# Crystals that contain manganese: maximum atomic spin moment and degree of spin polarisation near the Fermi level

Listed below are 8 crystals that contain manganese. For each, the maximum atomic spin moment and degree of spin polarisation near the Fermi level were calculated with rSCAN, using VASP.

```
crystal            max. spin moment of an atom (μB)  degree of spin polarisation (%)
MnInCo2 (Heusler)                             3.453                            56.88
MnSi (P2_13)                                  2.265                            51.44
MnCo2Sn (Heusler)                             3.440                            27.34
Mn3GaN (Pm-3m)                                3.480                            20.88
MnNi2Sb (Heusler)                             3.881                            15.40
MnCo2Pb (Heusler)                             3.555                            13.74
MnAu2 (I4/mmm)                                4.110                            13.44
MnPd2Sb (Heusler)                             4.207                             9.83
```

- Among these crystals, the degree of spin polarisation near the Fermi level is highest for MnInCo2 (56.88 %). It is lowest for MnPd2Sb (9.83 %).
- The maximum atomic spin moment and the degree of spin polarisation near the Fermi level tend to move in opposite directions. Where the maximum atomic spin moment is larger, the degree of spin polarisation near the Fermi level is mostly lower.
- MnInCo2 and MnSi form an exception. The maximum atomic spin moment of MnInCo2 is 3.453 μB, against 2.265 μB for MnSi. The degree of spin polarisation near the Fermi level of MnInCo2 is 56.88 %, which is higher than the 51.44 % of MnSi.
- MnInCo2 and MnCo2Sn have nearly the same maximum atomic spin moment, at 3.453 μB and 3.440 μB. Their values of the degree of spin polarisation near the Fermi level differ clearly, at 56.88 % and 27.34 %.